This table covers net spin moments per atom for 7 crystals that contain sulfur. The numbers come from calculations. They were run in CP2K with PBE. These calculations used fixed structures. They had been relaxed earlier with PBEsol. The atomic mass column needs no calculation. The formula fixes it.

```
crystal      structure  mean atomic mass (u)  net moment per atom (μB)
MnHg2S3          I-4m2                 92.05                       0.0
Ta5NbFe2S12       P321                 74.70                       0.0
RhMoS2O2          Cmmm                 49.16                       0.0
TiCrAgS4          P2/m                 48.00                       0.4
MnS2              Pa-3                 39.69                       0.3
Fe2TeSO8F2          C2                 31.24                       0.7
CuSO4             Cmcm                 26.60                       0.2
```

A higher mean atomic mass mostly goes with a smaller net spin moment per atom. The link is not strict. An exception is TiCrAgS4 compared with CuSO4. Its mean atomic mass is higher: 48.00 u versus 26.60 u. Its net spin moment per atom is larger: 0.4 μB versus 0.2 μB.